Calculated densities of states near the Fermi level of crystals that contain caesium

The table below lists the densities of states near the Fermi level of 6 crystals that contain caesium, which we calculate with r2SCAN+rVV10 in VASP. A relaxation with r2SCAN provides the crystal structures used here. The column for mean atomic mass comes from the formula alone and not from the calculations.

| crystal | structure | DOS within 0.2 eV of the Fermi level (states/eV per atom) | mean atomic mass (u) |
|---|---|---|---|
| CsZnBi | P4/nmm | 0.132 | 136 |
| CsTaTe3 | P6_3/mmc | 0.345 | 139 |
| CsCu4Se3 | P4/mmm | 0.447 | 78 |
| CsAsTe2 | P4/mbm | 0.654 | 116 |
| Cs2NaVCl6 | Fm-3m | 0.767 | 55 |
| Cs2WCl6 | Fm-3m | 1.399 | 74 |

On the whole, the density of states near the Fermi level falls as the mean atomic mass rises, with some exceptions. Compared with CsZnBi, CsTaTe3 has a higher mean atomic mass, 139 u against 136 u, but a density of states near the Fermi level that is higher, 0.345 states/eV per atom against 0.132 states/eV per atom. Cs2WCl6 has the highest density of states near the Fermi level in the table, 1.399 states/eV per atom, and CsZnBi has the lowest, 0.132 states/eV per atom.